For 13 crystals of space group R-3m, the elastic constant C13, bulk modulus and minimum optical phonon frequency were calculated with SevenNet at the SevenNet-l3i5 level. The results are given in the table.

```
crystal       C13 (GPa)  bulk modulus (GPa)  min. optical phonon at Γ (cm⁻¹)
NaTaAs2            34.1               43.12                            89.75
LiDy4MnCd2         37.5               45.67                            38.79
In2AuPtGe2         55.8               64.42                            24.82
Al2BiP             50.3               66.84                            54.64
Pd3Bi2Te2          56.0               74.46                           −42.13
Ti2Al3             62.9               77.94                            49.95
Lu4Zn2CuIr         66.6               83.59                            45.40
Sc3AlCu2O8         82.3              127.59                           −52.20
NiAg               80.8              132.74                           101.00
Co2Ni2RuSi10      153.4              170.19                            49.08
AlIn4N5           110.2              181.36                            68.87
Zr4HfO10          194.6              235.75                            68.50
TiMoN2            312.8              349.67                          −110.72
```

Among the crystals listed, the elastic constant C13 is highest for TiMoN2, at 312.8 GPa, and lowest for NaTaAs2, at 34.1 GPa. A tendency is observed for the bulk modulus to be higher where the elastic constant C13 is higher. In2AuPtGe2 goes against this: its elastic constant C13 is higher than that of Al2BiP (55.8 GPa against 50.3 GPa), yet its bulk modulus is lower (64.42 GPa against 66.84 GPa). For the tabulated phonon frequencies, a negative sign marks an imaginary value. A structure that shows one or more such values is not stable in its present form.